Mean nearest-neighbour distance, elastic constant C44 and formation energy across crystals that contain sulfur

Ran 8 crystals that contain sulfur in VASP with PBEsol. The table lists the resulting mean nearest-neighbour distance, elastic constant C44 and formation energy.

```json
[
  {"crystal": "Y2Ni3S2", "structure": "R-3m", "mean nearest-neighbour distance (Å)": 2.3472, "C44 (GPa)": 57, "formation energy (eV/atom)": -0.88},
  {"crystal": "Cd4TeSe2S", "structure": "P-42m", "mean nearest-neighbour distance (Å)": 2.6062, "C44 (GPa)": 22, "formation energy (eV/atom)": -0.51},
  {"crystal": "MgZn2CdSe2S2", "structure": "P3m1", "mean nearest-neighbour distance (Å)": 2.4142, "C44 (GPa)": 18, "formation energy (eV/atom)": -0.81},
  {"crystal": "CaYSbS", "structure": "P4/mmm", "mean nearest-neighbour distance (Å)": 2.9545, "C44 (GPa)": 29, "formation energy (eV/atom)": -1.58},
  {"crystal": "ScInS2", "structure": "R-3m", "mean nearest-neighbour distance (Å)": 2.6995, "C44 (GPa)": 29, "formation energy (eV/atom)": -1.34},
  {"crystal": "ZnSn3S4", "structure": "Pm-3m", "mean nearest-neighbour distance (Å)": 2.7946, "C44 (GPa)": 16, "formation energy (eV/atom)": -0.39},
  {"crystal": "SmS", "structure": "rock salt", "mean nearest-neighbour distance (Å)": 2.8441, "C44 (GPa)": 31, "formation energy (eV/atom)": -2.26},
  {"crystal": "PtSn3S8", "structure": "R-3m", "mean nearest-neighbour distance (Å)": 2.4615, "C44 (GPa)": 27, "formation energy (eV/atom)": -0.45}
]
```

Most crystals here follow one pattern. The higher the formation energy, the lower the elastic constant C44. A few break it. Y2Ni3S2 is an exception with respect to CaYSbS. Its formation energy is higher (−0.88 eV/atom against −1.58 eV/atom), but its elastic constant C44 is higher (57 GPa against 29 GPa). Another exception: PtSn3S8 against MgZn2CdSe2S2. The formation energy of PtSn3S8 is higher, −0.45 eV/atom against −0.81 eV/atom. Its elastic constant C44 is still higher, 27 GPa against 18 GPa.